This table lists the density of states near the Fermi level and defect formation energy of 7 point defects in crystals that contain tin. All values were calculated with PBE+D3(BJ) in VASP.

| crystal | crystal structure | defect | DOS within 0.4 eV of the Fermi level (states/eV per atom) | defect formation energy (eV) |
|---|---|---|---|---|
| ZrSnTe4 | P3m1 | Te vacancy (site 1 of 4), cell of 23 atoms | 0.583 | 3.06 |
| NbSnS4 | P2/m | S interstitial, cell of 25 atoms | 0.309 | 0.96 |
| SnO | P4/nmm | O vacancy, −0.75% biaxial strain in the (001) plane, cell of 31 atoms | 0.058 | 3.86 |
| Pt3SnSe7S | Pm | Pt vacancy (next to 2 S and 4 Se), cell of 23 atoms | 0.333 | 3.03 |
| Sn2Te2SeS | P3m1 | Te vacancy (site 1 of 2), cell of 23 atoms | 0.408 | 0.63 |
| PtSnTe4 | P2/m | Te vacancy (next to 2 Pt and 1 Sn), cell of 23 atoms | 0.420 | 1.44 |
| PtSnSe2S2 | P-3m1 | S interstitial, cell of 25 atoms | 0.145 | 1.58 |

The defect formation energy spans a range from 0.63 eV for the Te vacancy in Sn2Te2SeS to 3.86 eV for the O vacancy in SnO. Sort the crystals by the density of states near the Fermi level, and the defect formation energy shows no clear pattern. The 4 crystals that contain sulfur have a mean defect formation energy of 1.55 eV. For the others the mean is 2.79 eV. All defects here are neutral, and their energies refer to atoms exchanged with the pure elements.